**Table of density, volume per atom and formation energy for crystals of space group P6_3mc that contain nitrogen**

Listed here are 10 crystals of space group P6_3mc that contain nitrogen together with their density, volume per atom and formation energy, each obtained from a PET-MAD-S 1.6 calculation in UPET 0.3.1.

| crystal | density (g/cm³) | volume per atom (Å³) | formation energy (eV/atom) |
|---|---|---|---|
| WMo3N4 | 10.9 | 10.05 | -0.49 |
| MoN | 9.1 | 10.06 | -0.54 |
| Al2GaN3 | 4.3 | 10.74 | -1.32 |
| NbMoCN | 8.3 | 10.76 | -0.57 |
| AlGa2N3 | 5.2 | 11.06 | -1.00 |
| Al5C3N | 3.0 | 11.32 | -0.50 |
| GaIn3N4 | 6.8 | 14.40 | -0.24 |
| CuCSN | 3.0 | 16.95 | 0.09 |
| LiCSN | 1.3 | 20.50 | -0.47 |
| AuCSN | 4.9 | 21.43 | 0.41 |

AuCSN shows the largest volume per atom in the table (21.43 Å³), while the smallest belongs to WMo3N4 (10.05 Å³). In general, the density tends to be lower where the volume per atom is larger, though not in every case. For GaIn3N4 (volume per atom 14.40 Å³, density 6.8 g/cm³) and Al2GaN3 (volume per atom 10.74 Å³, density 4.3 g/cm³), the tendency fails: the larger volume per atom belongs to GaIn3N4, yet its density is higher. Density is the mean atomic mass divided by the volume per atom. For GaIn3N4 the mean atomic mass is 59 u, and for Al2GaN3 it is 28 u. The heavier atoms of GaIn3N4 make it the denser crystal even though each atom takes up more room. A similar volume per atom does not mean a similar density here: Al2GaN3 and NbMoCN have volumes per atom of 10.74 Å³ and 10.76 Å³, but densities of 4.3 g/cm³ and 8.3 g/cm³.